Results for phosphorus-doped crystals: maximum gap near the Fermi level and substitution energy

Using LDA in CP2K, we calculate the maximum gap near the Fermi level and substitution energy for each of 8 phosphorus-doped crystals. The table shows the values.

```
crystal	crystal structure	defect	max. gap near the Fermi level (eV)	substitution energy (eV)
GeC7	P-43m	P-doped, cell of 64 atoms	2.53	-0.401
Al2InAs3	C222	P-doped, cell of 24 atoms	1.20	-0.160
Zn6TeSe3S2	Pm	P-doped, cell of 24 atoms	0.98	1.538
AlSe	P-6m2	P-doped, cell of 32 atoms	0.62	1.552
GeBi2Te4	R-3m	P-doped, cell of 28 atoms	0.42	1.067
AlGa4Sb5	Cm	P-doped, cell of 30 atoms	0.41	-0.328
Si3Ge2	Cm	P-doped, cell of 30 atoms	0.40	0.297
GeBiSbTe4	R3m	P-doped, cell of 28 atoms	0.31	0.936
```

For these crystals, the substitution energy tells us little about the maximum gap near the Fermi level: the two show no clear relation. The maximum gap near the Fermi level is largest for P-doped GeC7, at 2.53 eV, and smallest for P-doped GeBiSbTe4, at 0.31 eV.

The report treats neutral defects and gives their energies for atom exchange with the pure elements.